Here you find 13 germanium-doped crystals. For each of them, the change in volume per atom, distance to the site's neighbours and maximum gap near the Fermi level were calculated with r2SCAN in the unnamed code, and the table shows the results.

```
crystal     crystal structure                                                               defect  change in volume (%)  mean distance to neighbours (Å)  max. gap near the Fermi level (eV)
Ca2NCl                   R-3m                                           Ge-doped, cell of 28 atoms                 6.423                           2.7762                                 1.1
Al3GaIn2N6               P3m1                                           Ge-doped, cell of 36 atoms                 4.604                           2.4168                                 0.6
In2S3                    R-3c                                           Ge-doped, cell of 30 atoms                 3.756                           2.7413                                 0.5
AlGaO3                    R32                                           Ge-doped, cell of 40 atoms                 2.063                           2.0442                                 3.9
YAlO3                     R32                                           Ge-doped, cell of 40 atoms                 1.627                           2.1192                                 2.1
TiSiN2O                    Cc                                           Ge-doped, cell of 30 atoms                 1.459                           1.8083                                 2.9
Al4SbP3                    Cm                                           Ge-doped, cell of 32 atoms                 0.756                           2.4304                                 0.9
ScGaIn2O6                  R3                                           Ge-doped, cell of 40 atoms                 0.748                           1.9496                                 2.8
MgSiO3                   C2/c                                           Ge-doped, cell of 60 atoms                 0.693                           1.7560                                 5.2
GaInAsP                  C222  Ge-doped, −2.4% biaxial strain in the (110) plane, cell of 32 atoms                 0.661                           2.4602                                 0.5
AlGaIn2P4                  Cm    Ge-doped, −2% biaxial strain in the (001) plane, cell of 32 atoms                 0.626                           2.3757                                 1.2
Ti4Bi2O11                C2/m                                           Ge-doped, cell of 51 atoms                 0.185                           2.2470                                 1.4
In2Si2O7                 C2/m                                           Ge-doped, cell of 33 atoms                −1.027                           2.1152                                 2.2
```

The distance to the site's neighbours ranges from 1.7560 Å for Ge-doped MgSiO3 to 2.7762 Å for Ge-doped Ca2NCl. As a tendency, a crystal with a larger distance to the site's neighbours has a smaller maximum gap near the Fermi level.

Ge-doped Ca2NCl and Ge-doped Al3GaIn2N6 go against this tendency. The distance to the site's neighbours is 2.7762 Å for Ge-doped Ca2NCl and 2.4168 Å for Ge-doped Al3GaIn2N6, so it is larger for Ge-doped Ca2NCl, but the maximum gap near the Fermi level of Ge-doped Ca2NCl is larger: 1.1 eV compared with 0.6 eV. If you split the table into the 7 crystals that contain oxygen and the rest, the mean distance to the site's neighbours is 2.0056 Å for the first group and 2.5334 Å for the second.